# Density and mean nearest-neighbour distance results for crystals that contain tungsten

The table below lists the density and mean nearest-neighbour distance of 8 crystals that contain tungsten, calculated with PBEsol in VASP 6.6.1.

| crystal | density (g/cm³) | mean nearest-neighbour distance (Å) |
|---|---|---|
| TaW2MoSi6Ge2 (I4mm) | 9.49 | 2.62 |
| Hf4WSi5 (R-3m) | 9.62 | 2.60 |
| WMo2Si6 (C222) | 7.58 | 2.55 |
| IrW (Cmmm) | 20.93 | 2.67 |
| W3MoO12 (Cm) | 6.24 | 1.80 |
| Hf2W3N5 (R-3m) | 15.41 | 2.18 |
| W3Si2Ge4 (Fmm2) | 11.49 | 2.64 |
| WTeO6 (P6/mmm) | 5.73 | 1.91 |

The upper end of the mean nearest-neighbour distance range was 2.67 Å, for IrW. The lower end was 1.80 Å, for W3MoO12. Crystals with a higher density generally had a larger mean nearest-neighbour distance as well. Against the tendency, Hf2W3N5 shows a higher density than TaW2MoSi6Ge2 (15.41 g/cm³ vs. 9.49 g/cm³), while its mean nearest-neighbour distance is smaller (2.18 Å vs. 2.62 Å).